The table below lists the minimum optical phonon frequency, elastic constant C12 and elastic constant C44 of 15 crystals of space group R-3m, all calculated with EAM in LAMMPS 22 Jul 2025.

```
crystal,min. optical phonon at Γ (cm⁻¹),C12 (GPa),C44 (GPa)
Fe6CoPt,115.91,154,74
Zr2FeCu3,101.06,107,53
CoNi2Cu2,75.49,101,59
TaCu,73.13,108,23
Fe2CoNi2,69.55,110,48
Al2Cu5Pt,68.34,75,26
CoNi2Pt,65.89,148,55
Co2Ni2Ag,60.70,105,49
Co2Ni2Pt,57.93,135,58
FeNi2Pt2,56.31,139,53
CoNiPt2,53.57,185,57
Cu3Ag2,51.22,86,32
AlCu2Ag,49.83,85,2
Al3Cu4,48.08,66,30
Cu4Pt,47.24,113,37
```

Fe6CoPt comes out with the highest elastic constant C44, at 74 GPa, while AlCu2Ag has the lowest elastic constant C44, at 2 GPa. On the whole, the elastic constant C12 and the elastic constant C44 go up together: a higher elastic constant C12 tends to come with a higher elastic constant C44. Cu4Pt and CoNi2Cu2 do not follow this. The elastic constant C12 of Cu4Pt is higher (113 GPa versus 101 GPa), but its elastic constant C44 of 37 GPa is lower than the 59 GPa of CoNi2Cu2. Likewise, TaCu has the higher elastic constant C12 when set against Cu3Ag2 (108 GPa and 86 GPa), yet its elastic constant C44 is lower, with 23 GPa for TaCu and 32 GPa for Cu3Ag2.